**How crystals of space group Fm-3m that contain oxygen compare in band gap, maximum atomic spin moment and lattice parameter a**

Using VASP 6.6.1 and PBEsol, we calculated the band gap, maximum atomic spin moment and lattice parameter a for 9 crystals of space group Fm-3m that contain oxygen, and the table shows the results. Unlike the other properties, the mean atomic mass needs no calculation beyond simple arithmetic, since it comes straight from the formula.

| crystal | band gap (eV) | mean atomic mass (u) | max. spin moment of an atom (μB) | a (Å) |
|---|---|---|---|---|
| Ba2SrIrO6 | 0.000 | 65.0 | 0.00 | 8.52 |
| Ba2CuWO6 | 0.000 | 61.8 | 0.61 | 8.08 |
| Ba2LuRuO6 | 0.000 | 64.7 | 1.83 | 8.23 |
| Sr2CrPbO6 | 0.000 | 53.0 | 1.88 | 8.02 |
| Pr2TiCoO6 | 0.000 | 48.5 | 2.06 | 7.60 |
| Pr2TiMnO6 | 0.000 | 48.1 | 2.10 | 7.63 |
| Fe2SnPbO6 | 0.000 | 53.4 | 2.66 | 7.60 |
| Sr2FeSnO6 | 0.000 | 44.6 | 2.81 | 7.87 |
| La2MnNiO6 | 0.291 | 48.7 | 2.88 | 7.63 |

Here lattice parameter a and maximum atomic spin moment pull in opposite directions. Where the lattice parameter a is larger, the maximum atomic spin moment is usually smaller. Sr2FeSnO6 and Pr2TiCoO6 go against this trend. Sr2FeSnO6 has the larger lattice parameter a (7.87 Å against 7.60 Å), yet its maximum atomic spin moment is larger, at 2.81 μB against 2.06 μB.

A further case involves La2MnNiO6 and Fe2SnPbO6: although La2MnNiO6 has the larger lattice parameter a, 7.63 Å to the 7.60 Å of Fe2SnPbO6, the maximum atomic spin moment of La2MnNiO6 is larger, 2.88 μB against 2.66 μB. On average, the lattice parameter a is 8.28 Å for the 3 crystals that contain barium and 7.72 Å for the others.

Calculations like these cannot tell us whether all of these crystals can actually be made, and some of them exist only on paper.